**Work function and density of states near the Fermi level of films with (010) faces that contain silicon**

This table holds 10 films with (010) faces that contain silicon. For each one it gives the work function and density of states near the Fermi level, as calculated with AM05 in SIESTA. The structures used here come from an earlier relaxation with PBEsol.

| crystal | crystal structure | film | work function (eV) | DOS within 0.2 eV of the Fermi level (states/eV per atom) |
|---|---|---|---|---|
| WMoSi3Ge(010) | Amm2 | 6.8 Å | 4.2 | 0.70 |
| Ba2SiGe(010) | Amm2 | 7.5 Å | 1.9 | 0.80 |
| TiPdSi2(010) | Pmc2_1 | 9.5 Å | 4.5 | 0.56 |
| NiSi(010) | – | 10 Å, Ni at the surface | 4.7 | 0.36 |
| HfTiSi4(010) | Amm2 | 5.4 Å | 4.2 | 0.80 |
| CoCuSi2(010) | Pmc2_1 | 5.6 Å | 3.9 | 0.63 |
| Si2Ge3Pb(010) | Imm2 | 18.4 Å | 4.5 | 0.17 |
| NiPtSi2(010) | Pmc2_1 | 5.8 Å | 4.5 | 0.63 |
| Ni2PdSi3(010) | – | 10 Å, Pd at the surface | 4.8 | 0.31 |
| TiSi2(010) | Fddd | 10.2 Å | 4.4 | 0.53 |

As a rule, the density of states near the Fermi level is lower where the work function is larger. The rule does not always hold. Si2Ge3Pb(010) and NiSi(010) are a counterexample. With 4.7 eV against 4.5 eV, NiSi(010) has the larger work function. But its density of states near the Fermi level is higher: 0.36 states/eV per atom, against 0.17 states/eV per atom for Si2Ge3Pb(010). NiPtSi2(010) and TiSi2(010) also break the trend. The work function of NiPtSi2(010) is larger, at 4.5 eV against 4.4 eV. But the density of states near the Fermi level of NiPtSi2(010) is higher, at 0.63 states/eV per atom against 0.53 states/eV per atom.